# Calculated product of resistivity and mean free path, maximum atomic spin moment and Drude plasma energy of crystals of two elements

Each row of the table below is one of 11 crystals of two elements. The columns give the product of resistivity and mean free path, maximum atomic spin moment and Drude plasma energy, which we calculated with PBE in VASP 6.6.1.

| crystal | structure | resistivity × mean free path (×10⁻¹⁶ Ω m²) | max. spin moment of an atom (μB) | Drude plasma energy (eV) |
|---|---|---|---|---|
| CoAg | P-3m1 | 9.6 | 1.7 | 6.4 |
| MnFe | CsCl type | 5.6 | 1.6 | 6.2 |
| Ni2Pt | Immm | 5.4 | 0.7 | 6.2 |
| CoPd3 | Cu3Au type | 6.5 | 2.1 | 6.0 |
| AlFe | CsCl type | 6.2 | 0.7 | 5.7 |
| Ni3Cu | I4/mmm | 7.9 | 0.6 | 5.3 |
| MnS | rock salt | 10.7 | 4.1 | 5.2 |
| TiAl5 | P-62m | 11.4 | 1.1 | 4.9 |
| Zr3V | Fm-3m | 8.4 | 1.9 | 4.9 |
| Ta3Fe | Fm-3m | 11.0 | 0.5 | 4.7 |
| Co3Cu2 | P-3m1 | 9.6 | 1.7 | 4.5 |

The maximum atomic spin moment was largest for MnS at 4.1 μB and smallest for Ta3Fe at 0.5 μB. In this set of crystals, the maximum atomic spin moment told us little about the product of resistivity and mean free path. We saw no clear pattern between them.